Listing of density of states near the Fermi level and work function for films with (001) faces

Below are 9 films with (001) faces with their density of states near the Fermi level and work function, each calculated in CP2K 2026.2 using PBE. All structures were relaxed with PBEsol before these calculations.

<table>
<tr><th>crystal</th><th>crystal structure</th><th>film</th><th>DOS within 0.2 eV of the Fermi level (states/eV per atom)</th><th>work function (eV)</th></tr>
<tr><td>Hf3Ti2C5(001)</td><td>–</td><td>12 Å, Ti at the surface</td><td>0.17</td><td>4.806</td></tr>
<tr><td>TiSi2(001)</td><td>Fddd</td><td>12.8 Å</td><td>0.58</td><td>3.739</td></tr>
<tr><td>ScS(001)</td><td>rock salt</td><td>7.7 Å</td><td>0.46</td><td>2.938</td></tr>
<tr><td>NbC(001)</td><td>rock salt</td><td>4.4 Å</td><td>0.33</td><td>3.558</td></tr>
<tr><td>Co2P(001)</td><td>Pnma</td><td>13.1 Å</td><td>1.21</td><td>4.694</td></tr>
<tr><td>RuO2(001)</td><td>rutile</td><td>6.2 Å</td><td>0.56</td><td>4.441</td></tr>
<tr><td>NbGaSi2(001)</td><td>P2_1</td><td>10.0 Å</td><td>0.40</td><td>4.456</td></tr>
<tr><td>Nb2W(001)</td><td>Fmmm</td><td>20.6 Å</td><td>0.86</td><td>4.489</td></tr>
<tr><td>LaTe(001)</td><td>rock salt</td><td>12.8 Å</td><td>0.65</td><td>3.071</td></tr>
</table>

Knowing the work function of a crystal here says little about its density of states near the Fermi level. Compare NbGaSi2(001) and Nb2W(001). Their work functions nearly match at 4.456 eV and 4.489 eV, while their densities of states near the Fermi level stand clearly apart at 0.40 states/eV per atom and 0.86 states/eV per atom. Of all entries, ScS(001) shows the smallest work function, 2.938 eV, and Hf3Ti2C5(001) the largest work function, 4.806 eV.